Calculated values of Debye temperature and elastic constant C33 for crystals of space group I-42m

The table lists 11 crystals of space group I-42m together with their Debye temperature and elastic constant C33, calculated with PBEsol in VASP 6.6.1.

\begin{tabular}{lrr}
\hline
crystal & elastic Debye temperature (K) & C33 (GPa) \\
\hline
AlAgHg2Te4 & 161 & 56.46 \\
Tl2HgSiTe4 & 128 & 56.19 \\
In2CdSiAs4 & 261 & 81.50 \\
In4GeP2Te & 234 & 75.55 \\
InAgHg2Te4 & 148 & 53.98 \\
Ag2HgSnSe4 & 160 & 63.85 \\
Cu2ZnSnSe4 & 246 & 87.14 \\
AlIn3As4 & 264 & 85.29 \\
Ga2CdSiAs4 & 313 & 98.43 \\
GaAgHg2S4 & 200 & 77.15 \\
Zn2AlCuS4 & 378 & 114.10 \\
\hline
\end{tabular}

Of all crystals listed, Zn2AlCuS4 has the highest elastic constant C33 (114.10 GPa) and InAgHg2Te4 the lowest (53.98 GPa). A higher Debye temperature goes, as a rule, with a higher elastic constant C33. An exception is AlAgHg2Te4 compared with Ag2HgSnSe4. Although AlAgHg2Te4 has the higher Debye temperature, 161 K against 160 K, its elastic constant C33 of 56.46 GPa is lower than the 63.85 GPa of Ag2HgSnSe4. Of the crystals listed, 5 contain mercury. Their mean elastic constant C33 is 61.53 GPa, while that of the others is 90.34 GPa. The calculations do not show which of these crystals can actually be prepared. Some have been described only theoretically.